This table holds calculated change in volume per atom and distance to the site's neighbours for 15 point defects in crystals that contain germanium. The method was GFN1-xTB, and the program tblite.

| crystal | crystal structure | defect | change in volume (%) | mean distance to neighbours (Å) |
|---|---|---|---|---|
| SiGe2Sn | R3m | 14.3% B | -3.23 | 2.21 |
| Si2Ge5Sn | P3m1 | B-doped, cell of 32 atoms | -2.90 | 2.20 |
| Si3Ge3Sn2 | Cm | 25% As | -2.00 | 2.57 |
| GeSn4 | C2/m | As-doped, cell of 30 atoms | -1.13 | 2.65 |
| Si5Ge7 | Cm | 10% P | -0.97 | 2.45 |
| Si4GeSn3 | P3m1 | 16.7% In | -0.86 | 2.64 |
| Si2Ge5Sn3 | R3m | 6.67% As | 0.00 | 2.61 |
| Si7Ge9 | P3m1 | As-doped, cell of 48 atoms | 0.02 | 2.53 |
| Ge3Sn | P3m1 | Al-doped, cell of 36 atoms | 0.14 | 2.54 |
| Si5Ge3 | Pmm2 | Sb-doped, +1.5% biaxial strain in the (001) plane, cell of 32 atoms | 0.41 | 2.63 |
| Si2Ge3Sn | C222 | Al-doped, cell of 24 atoms | 0.59 | 2.48 |
| Si3Ge4Sn | R3m | Ga-doped, cell of 32 atoms | 0.68 | 2.51 |
| SiGe | P-3m1 | Ga-doped, cell of 36 atoms | 0.84 | 2.52 |
| SiGe4 | I-4m2 | 6.25% Al | 0.98 | 2.51 |
| Si4Ge3Sn | P3m1 | 25% Al | 4.81 | 2.52 |

Of all entries, Si4Ge3Sn with 25% Al has the largest change in volume per atom (4.81 %) and SiGe2Sn with 14.3% B the smallest (-3.23 %). A plot of the distance to the site's neighbours against the change in volume per atom for these crystals would show no clear trend.